# Computed estimated Vickers hardness, elastic constant C13 and bulk modulus of crystals that contain silicon

The values in the table were obtained from PBEsol calculations in VASP 6.6.1 and cover the estimated Vickers hardness, elastic constant C13 and bulk modulus of 8 crystals that contain silicon.

```
crystal   structure  estimated Vickers hardness (GPa)  C13 (GPa)  bulk modulus (GPa)
BSi2As        I-42d                             12.57         70              111.48
Si4SnC5         R3m                             22.75         61              197.75
Si7Sn           R3m                              7.06         42               81.94
Si3Sn          R-3m                              6.66         38               75.06
SiGe2Sn3       P3m1                              4.15         31               52.64
SiGe4Sn        P3m1                              6.06         30               63.38
SiGe5         P-3m1                              7.90         30               72.65
SiSn5         P-3m1                              3.47         25               45.35
```

Across the table, the estimated Vickers hardness was generally higher for crystals whose bulk modulus was higher. Against this tendency, Si7Sn had a higher bulk modulus than SiGe5 (81.94 GPa against 72.65 GPa) but an estimated Vickers hardness that was lower (7.06 GPa against 7.90 GPa). The highest bulk modulus in the table was found for Si4SnC5 (197.75 GPa), the lowest bulk modulus for SiSn5 (45.35 GPa).